The maximum gap near the Fermi level and maximum atomic spin moment shown here for 17 point defects in crystals that contain magnesium come from PBE+D3 calculations run in SIESTA 5.4.2. All geometries were relaxed with PBE first, and the values here were calculated on those.

| crystal | crystal structure | defect | max. gap near the Fermi level (eV) | max. spin moment of an atom (μB) |
|---|---|---|---|---|
| Mg2GeSnO6 | R3 | Mg vacancy (site 1 of 2), cell of 39 atoms | 2.70 | 0.3 |
| Mg5ZnO6 | C2/m | 8.33% N | 2.58 | 0.5 |
| Mg4ZnO5 | R-3m | N-doped, cell of 40 atoms | 2.52 | 0.6 |
| Mg2AlGa3O8 | Cm | Ga vacancy (4-fold site), cell of 27 atoms | 2.46 | 0.5 |
| Mg4SiGeO8 | P3m1 | 25% Ag | 2.29 | 0.4 |
| Sr2MgB2O6 | C2/m | 25% Ge | 2.25 | 0.4 |
| MgTe | wurtzite | Bi-doped, −0.5% biaxial strain in the (0001) plane, cell of 36 atoms | 1.79 | 0.5 |
| MgSiN2 | Pna2_1 | N vacancy (site 1 of 2), cell of 31 atoms | 1.75 | 0.3 |
| MgSe | rock salt | P-doped, cell of 54 atoms | 1.65 | 0.4 |
| MgGaInO4 | R3m | Ga vacancy, cell of 27 atoms | 1.55 | 0.7 |
| Mg2Zn3O5 | R3m | Zn vacancy (site 1 of 3), cell of 29 atoms | 1.42 | 0.4 |
| MgZnCdO3 | P3m1 | Cd vacancy, cell of 23 atoms | 1.30 | 0.3 |
| Mg2Zn5O7 | R3m | Zn vacancy (site 1 of 5), cell of 41 atoms | 1.13 | 0.4 |
| MgZnO2 | Pm | 12.5% N | 0.74 | 0.7 |
| Mg2Zn2CdO5 | R3m | Mg vacancy (site 1 of 2), cell of 29 atoms | 0.72 | 0.5 |
| MgGe2O5 | Pc | P-doped, cell of 32 atoms | 0.58 | 0.6 |
| MgZn2CdO4 | R3m | 6.25% N, +0.75% biaxial strain in the (0001) plane | 0.39 | 0.5 |

At 2.70 eV, the maximum gap near the Fermi level of the Mg vacancy in Mg2GeSnO6 is the largest maximum gap near the Fermi level here. The smallest maximum gap near the Fermi level is that of MgZn2CdO4 with 6.25% N, at 0.39 eV. Sorting by maximum atomic spin moment doesn't bring the maximum gap near the Fermi level into any clear order here. The mean maximum gap near the Fermi level is 0.80 eV across the 3 crystals that contain cadmium, compared with 1.81 eV across the others.